## Computed work function and density of states near the Fermi level for a set of films that contain niobium

We compute the work function and density of states near the Fermi level of 16 films that contain niobium with PBE, using VASP, and collect the results in the table below. A preceding relaxation with PBEsol provides the crystal structures used here.

```
crystal         crystal structure                     film  work function (eV)  DOS within 0.2 eV of the Fermi level (states/eV per atom)
Ti2Nb5Mn3(010)                  –  11 Å, Ti at the surface               4.636                                                        1.1
NbMo5(010)                   Cmmm                    8.9 Å               4.527                                                        0.9
NbSiAs(100)                P4/nmm                    8.7 Å               4.521                                                        0.5
NbGe2(001)                 I4/mmm                   12.7 Å               4.112                                                        0.3
NbVN2(100)                   Imm2                    8.5 Å               4.048                                                        0.7
Ta2NbC3(001)                 Immm                    9.4 Å               3.999                                                        0.4
NbSi2(0001)                P6_422                    8.8 Å               3.975                                                        0.8
Ta3Nb2C5(110)                   –   8 Å, Nb at the surface               3.972                                                        0.4
ScNbGa2(110)               P4/mmm                    6.1 Å               3.840                                                        0.9
NbMoN2(11-20)               P-6m2                    4.3 Å               3.798                                                        0.6
ZrNb3C4(11-20)               R-3m                    6.4 Å               3.782                                                        0.4
NbH(001)                   I4/mmm                    9.8 Å               3.760                                                        1.0
NbC(10-10)              NiAs type                    5.4 Å               3.744                                                        0.4
NbW2Mo2(100)                    –  13 Å, Nb at the surface               3.663                                                        0.7
Nb2CN(10-10)                P-3m1                    7.8 Å               3.597                                                        0.5
Nb2C(11-20)             CdI2 type                    7.8 Å               3.378                                                        0.6
```

Across the table, the work function gives no clear indication of the density of states near the Fermi level. NbMo5(010) and NbSiAs(100) have nearly the same work function (4.527 eV and 4.521 eV) but clearly different density of states near the Fermi level (0.9 states/eV per atom and 0.5 states/eV per atom).